Point defects in crystals that contain ruthenium and their calculated distance to the site's neighbours, density of states near the Fermi level and change in volume per atom

For 17 point defects in crystals that contain ruthenium, I computed the distance to the site's neighbours, density of states near the Fermi level and change in volume per atom with GPAW at the PBEsol level, and the results are collected in the following table.

```
crystal     crystal structure                                             defect  mean distance to neighbours (Å)  DOS within 0.4 eV of the Fermi level (states/eV per atom)  change in volume (%)
RuWP2                  Pmn2_1                                             25% Zr                             2.59                                                       0.59                 4.354
Ga4Ru3                   C2/m  16.7% Ag, −0.5% biaxial strain in the (100) plane                             2.66                                                       0.65                 3.718
NiRu2                   P-3m1                                             25% Ag                             2.68                                                       1.20                 3.646
LaRu2P2                I4/mmm                                             25% Ag                             2.46                                                       0.68                 3.131
Al2RhRu                P4/mmm                                             25% Au                             2.67                                                       0.23                 1.799
Al3NiRu2                 Cmmm   25% Au, +0.75% biaxial strain in the (001) plane                             2.77                                                       0.35                 1.648
AlRu                CsCl type                         In-doped, cell of 32 atoms                             2.64                                                       0.75                 1.485
NbAl2Ru                 I-4m2                                             20% Zr                             2.81                                                       0.48                 1.215
RuRe                     P3m1                                             20% Pt                             2.75                                                       0.80                 1.170
Al2NiRu                P4/mmm                                             25% Pd                             2.74                                                       0.34                 0.442
NiRuSi2                P4/mmm                         Ir-doped, cell of 32 atoms                             2.69                                                       0.38                 0.350
AlCuRu2                Pmn2_1                                             25% Ge                             2.65                                                       0.97                 0.153
RuWO5                    Amm2    20% N, +0.75% biaxial strain in the (100) plane                             1.88                                                       0.42                 0.040
NbAlRu2               Heusler                         Ta-doped, cell of 32 atoms                             2.65                                                       0.12                 0.032
HfRuP                   P-62m                          B-doped, cell of 27 atoms                             2.52                                                       0.47                -1.132
TiTaAl2Ru2               Pmm2                                             25% Co                             2.57                                                       0.59                -1.791
PtRu2                     R32                                             25% Ni                             2.65                                                       1.11                -2.517
```

NbAl2Ru with 20% Zr has the largest distance to the site's neighbours in the table, at 2.81 Å, while RuWO5 with 20% N has the smallest, at 1.88 Å. I find no clear connection between the distance to the site's neighbours and the change in volume per atom of these crystals. NiRu2 with 25% Ag and Ir-doped NiRuSi2 are almost alike in distance to the site's neighbours, at 2.68 Å and 2.69 Å, while their change in volume per atom differs clearly, being 3.646 % for NiRu2 with 25% Ag and 0.350 % for Ir-doped NiRuSi2.